For 11 point defects in crystals that contain gallium I computed the change in volume per atom and distance to the site's neighbours using PET-MAD-S 1.6 as implemented in UPET. The values are collected below.

```
crystal     crystal structure                      defect  change in volume (%)  mean distance to neighbours (Å)
GaIn3Sb4                   Cm                       25% S                  -4.7                            2.628
Al3GaSb4                  R3m  Ge-doped, cell of 32 atoms                  -1.4                            2.473
GaBi              zinc blende                    12.5% Se                  -1.0                            2.710
Al2GaInO6                  R3                    12.5% Si                  -0.6                            1.836
AlGaO3                    R3c                    12.5% Si                  -0.5                            1.825
GaIn2AsP2                P3m1                      25% Si                  -0.3                            2.508
Lu2Ga8Co               P4/mmm                    6.25% Al                   0.0                            2.462
GaAlAs2                   R3m  Ge-doped, cell of 28 atoms                   0.2                            2.413
CsGaRe2O6              P4/mmm  Nb-doped, cell of 30 atoms                   0.7                            2.053
Al4Ga2As5P                 Cm  Sn-doped, cell of 36 atoms                   1.6                            2.575
GaCuS2                   R-3m  Sn-doped, cell of 28 atoms                   2.4                            2.643
```

The distance to the site's neighbours ranges from 1.825 Å for AlGaO3 with 12.5% Si to 2.710 Å for GaBi with 12.5% Se. As far as I can tell, the distance to the site's neighbours and the change in volume per atom vary independently in this table.